Comparing mean nearest-neighbour distance and band gap among single layers that contain sulfur

Here we look at 10 single layers that contain sulfur. Their mean nearest-neighbour distance and band gap, as listed below, are results of calculations with PBE, performed in VASP.

```
crystal      mean nearest-neighbour distance (Å)  band gap (eV)
VWS4                                      2.3736          0.000
W4Te3S5                                   2.5105          0.000
Cd3GeTeSe2S                               2.7286          0.000
ReMo2Se3S3                                2.4401          0.000
TaNbMo2S8                                 2.4334          0.000
Pt3Te2SeS3                                2.5047          1.121
In6Te2Se3S                                2.6775          1.363
Ga4TeSeS2                                 2.4253          1.423
B2CS                                      1.7079          1.428
AlIn2Se2S                                 2.4969          1.790
```

Knowing the band gap of a crystal in this table does not allow a reliable guess at its mean nearest-neighbour distance. For Ga4TeSeS2 the band gap is 1.423 eV and for B2CS it is 1.428 eV, almost the same value. The mean nearest-neighbour distance, on the other hand, is 2.4253 Å for Ga4TeSeS2 and 1.7079 Å for B2CS.